## Films that contain boron and their calculated mean nearest-neighbour distance and density of states near the Fermi level

I ran r2SCAN calculations in GPAW for 8 films that contain boron, and the table gives the resulting mean nearest-neighbour distance and density of states near the Fermi level.

```
crystal           crystal structure                     film  mean nearest-neighbour distance (Å)  DOS within 0.2 eV of the Fermi level (states/eV per atom)
Al3In2B10(10-11)                  –  10 Å, In at the surface                                1.914                                                        0.1
RuB2(100)                      Pmmn                    7.1 Å                                1.880                                                        0.3
AlB2(11-20)                  P6/mmm                    4.5 Å                                1.905                                                        0.3
Ti2Al3B10(10-11)                  –  10 Å, Ti at the surface                                1.900                                                        0.4
BaIr2B2(101)                 I4/mmm                    3.7 Å                                2.274                                                        0.5
MoB2(11-20)                  P6/mmm                    4.5 Å                                1.936                                                        0.6
MoB(001)                       Cmcm                    9.2 Å                                2.041                                                        0.6
AlMoB(001)                     Cmcm                    6.2 Å                                2.156                                                        0.7
```

There is a general tendency for the density of states near the Fermi level to be higher in crystals whose mean nearest-neighbour distance is larger, with some departures. An exception is Al3In2B10(10-11): its mean nearest-neighbour distance (1.914 Å) is larger than that of Ti2Al3B10(10-11) (1.900 Å), yet its density of states near the Fermi level (0.1 states/eV per atom) is lower than that of Ti2Al3B10(10-11) (0.4 states/eV per atom). With mean nearest-neighbour distances of 1.914 Å and 1.900 Å, Al3In2B10(10-11) and Ti2Al3B10(10-11) hardly differ in this respect, whereas their densities of states near the Fermi level of 0.1 states/eV per atom and 0.4 states/eV per atom do. The highest density of states near the Fermi level in the table belongs to AlMoB(001) (0.7 states/eV per atom), and the lowest to Al3In2B10(10-11) (0.1 states/eV per atom).